Below are the formation energy, maximum atomic spin moment and volume per atom of 9 crystals of space group C2/m that contain sulfur. The calculations used rVV10 as implemented in the unnamed code. The mean atomic mass was obtained from the formula and is not an output of the runs.

```
crystal,formation energy (eV/atom),max. spin moment of an atom (μB),volume per atom (Å³),mean atomic mass (u)
HfVS4,-1.27,0.99,20.396,59.61
VPt2S6,-0.56,1.07,19.939,70.38
CrPS4,-0.55,2.59,20.529,35.20
VPtSe2S2,-0.52,1.13,20.413,78.01
MnPS4,-0.46,3.43,20.894,35.69
CrPS3,-0.46,2.53,19.364,35.83
Pt2MoS6,-0.44,1.28,20.429,75.39
CoPS3,-0.34,0.83,18.061,37.22
NiPS4,-0.32,0.58,19.494,36.32
```

- Crystals with a larger volume per atom mostly have a larger maximum atomic spin moment as well.
- HfVS4 and CrPS3 go against this tendency. HfVS4 has the larger volume per atom (20.396 Å³ against 19.364 Å³), yet its maximum atomic spin moment is smaller: 0.99 μB against 2.53 μB.
- CrPS4 and Pt2MoS6 have nearly the same volume per atom, 20.529 Å³ and 20.429 Å³, but clearly different maximum atomic spin moments: 2.59 μB and 1.28 μB.
- The mean maximum atomic spin moment is 1.99 μB among the 5 crystals that contain phosphorus and 1.12 μB among the rest.